The unnamed code was used to compute the maximum gap near the Fermi level and substitution energy of 13 cadmium-doped crystals that contain oxygen with PBE. The table collects the results.

| crystal | crystal structure | defect | max. gap near the Fermi level (eV) | substitution energy (eV) |
|---|---|---|---|---|
| Ga2MoO6 | P4_2/mnm | Cd-doped, cell of 36 atoms | 0.9 | 3.332 |
| ZnSb2O4 | P4_2/mbc | Cd-doped, cell of 28 atoms | 2.7 | 0.766 |
| Al2GaInO6 | Cm | Cd-doped, cell of 30 atoms | 2.2 | 6.032 |
| InGaZnO4 | R3m | Cd-doped, cell of 49 atoms | 1.0 | 0.963 |
| LuScSi2O7 | C2 | Cd-doped, cell of 44 atoms | 4.4 | 8.041 |
| Be2Al3GaO8 | Pm | Cd-doped, cell of 42 atoms | 3.3 | 7.334 |
| ScAlMgO4 | R3m | Cd-doped, cell of 28 atoms | 3.4 | 6.860 |
| MgZnSiGeO6 | R3 | Cd-doped, cell of 40 atoms | 3.0 | 4.030 |
| AlGaGeO5 | Pc | Cd-doped, cell of 32 atoms | 2.4 | 3.681 |
| NaMnO2 | P2/c | Cd-doped, cell of 32 atoms | 0.8 | 2.868 |
| ScGaO3 | Cm | Cd-doped, cell of 30 atoms | 2.6 | 7.401 |
| Li2TaNbO6 | R3 | Cd-doped, cell of 40 atoms | 3.1 | 3.881 |
| Sc3GaO6 | R-3 | Cd-doped, cell of 40 atoms | 4.0 | 8.057 |

Cd-doped Sc3GaO6 has the highest substitution energy in the table, at 8.057 eV. Cd-doped ZnSb2O4 has the lowest, at 0.766 eV. In most cases, the crystal with the larger maximum gap near the Fermi level also has the higher substitution energy. Cd-doped ZnSb2O4 and Cd-doped Ga2MoO6 go against the trend. The maximum gap near the Fermi level is 2.7 eV for Cd-doped ZnSb2O4 and 0.9 eV for Cd-doped Ga2MoO6. But the substitution energy is 0.766 eV for Cd-doped ZnSb2O4 and 3.332 eV for Cd-doped Ga2MoO6, so it is lower for Cd-doped ZnSb2O4. Cd-doped Li2TaNbO6 and Cd-doped ScGaO3 also go against the trend. Cd-doped Li2TaNbO6 has the larger maximum gap near the Fermi level, 3.1 eV against 2.6 eV. Yet its substitution energy is lower, at 3.881 eV against 7.401 eV. The defects are neutral. Their energies are for atoms exchanged with the pure elements.